# Minimum direct gaps computed for crystals that contain selenium

The table below lists the minimum direct gaps of 9 crystals that contain selenium, calculated with revTPSS in VASP. All structures used here were relaxed beforehand with r2SCAN. The mean atomic mass was obtained from the formula and not from the calculations.

```
crystal,structure,minimum direct gap (eV),mean atomic mass (u)
SnPb2Te2Se,Imm2,0.244,145
Pb4SeS3,Pmmm,0.366,125
CdSe,wurtzite,0.813,96
Cd5Se2S3,R3m,0.863,82
ZnCdTeSe,R3m,0.887,96
Na3SbSe4,I-43m,1.259,63
Sc2Se3,R-3c,1.326,65
Mg2TeSe,I-42d,2.638,64
Si3GeSeN4O,P1,3.932,31
```

In general, a larger minimum direct gap is accompanied by a lower mean atomic mass. Not all crystals follow this pattern. The minimum direct gap is larger for ZnCdTeSe (0.887 eV) than for Cd5Se2S3 (0.863 eV), whereas the mean atomic mass of ZnCdTeSe (96 u) is higher than that of Cd5Se2S3 (82 u). It should be kept in mind that not all of these crystals are necessarily synthesisable. The calculations do not address this, and some of the structures are purely hypothetical.